Here are 6 crystals of the WC type with their lattice parameter c and volume per atom. None of these numbers were measured. They come from MACE-MPA-0 calculations run in MACE 0.3.16.

```
crystal   c (Å)  volume per atom (Å³)
MoC      2.8543                  10.3
InN      2.9623                  13.2
CuPt     4.3463                  14.0
AgPt     4.8505                  16.5
AuPt     4.8772                  16.8
HfTe     3.8375                  23.1
```

As a rule, the lattice parameter c goes up with the volume per atom. It is a tendency, not a law. HfTe and AgPt go against the trend. The volume per atom is 23.1 Å³ for HfTe and 16.5 Å³ for AgPt. But the lattice parameter c is 3.8375 Å for HfTe and 4.8505 Å for AgPt, so it is smaller for HfTe.